**Comparing band gaps in crystals that contain bismuth**

The table below collects the band gaps for 13 crystals that contain bismuth, computed with G0W0@PBEsol in VASP 6.6.1. Before any of these calculations, the crystal structures had been relaxed with PBEsol, which is another method. The mean atomic mass column isn't a calculated result, since it simply follows from the formula.

```
crystal,mean atomic mass (u),band gap (eV)
TlBiS2 (R-3m),119,0.53
CaMg2Bi2 (P-3m1),101,1.03
GaInBi2O6 (P-6m2),70,2.10
SrBi2O6 (P-31m),67,2.54
Li2YBiS4 (C2/m),55,2.75
Li2LaBiS4 (C2/m),61,2.81
Sc2BiIO4 (P4/mmm),61,3.83
Sc2BiBrO4 (P4/mmm),55,3.88
Sc2BiClO4 (P4/mmm),50,3.97
ScBiO3 (R3c),60,4.01
YV2BiO8 (I-4m2),44,4.44
KHf2BiO6 (Amm2),70,4.94
B3BiO6 (C2),34,5.82
```

Broadly, crystals with a larger band gap have a lower mean atomic mass, though not every pair follows this. Not every pair fits. With 4.94 eV, KHf2BiO6 has a larger band gap than Li2YBiS4 (2.75 eV), and still its mean atomic mass of 70 u is higher than that of Li2YBiS4, 55 u.